Here we collect the maximum atomic spin moment and gap between filled and empty levels of 13 point defects in crystals that contain tin. Every value was calculated with r2SCAN+rVV10, using the unnamed code. All calculations start from crystal structures relaxed with r2SCAN.

\begin{tabular}{lrrrr}
\hline
crystal & crystal structure & defect & max. spin moment of an atom (μB) & gap between filled and empty levels (eV) \\
\hline
Cu2ZnSnSe4 & I-4 & 20\% Cr & 2.89 & 0.14 \\
HfSn3O8 & C222 & Sn vacancy (site 2 of 2), cell of 35 atoms & 0.81 & 0.66 \\
MgCdSiSnO6 & R3 & Cd-on-Sn antisite, cell of 70 atoms & 0.25 & 0.43 \\
MnSnO3 & R-3 & Sn-on-Mn antisite, cell of 40 atoms & 4.15 & 1.20 \\
Sr4SnO6 & R-3c & In-doped, cell of 44 atoms & 0.12 & 0.00 \\
Rb2SnBr3Cl3 & Fmm2 & Cl interstitial, cell of 37 atoms & 0.47 & 0.61 \\
SnS & Pnma & Ni-doped, cell of 32 atoms & 1.33 & 0.33 \\
CoCu2SnS4 & I-42m & Cr-doped, cell of 32 atoms & 3.28 & 0.00 \\
Ge2SnO6 & C2/c & Bi-doped, cell of 36 atoms & 0.18 & 0.31 \\
SrSnO3 & Imma & V-doped, cell of 30 atoms & 0.86 & 0.77 \\
Ge2SnN4 & P2\_1/m & Ge vacancy (site 1 of 2), cell of 27 atoms & 0.66 & 0.42 \\
Nb2FePtSn2 & I-42d & Nb-on-Fe antisite, cell of 24 atoms & 1.31 & 0.00 \\
SiGeSnN4 & P2\_1/m & 25\% B & 0.33 & 0.07 \\
\hline
\end{tabular}

The gap between filled and empty levels does not follow the maximum atomic spin moment in any obvious way across this set of crystals.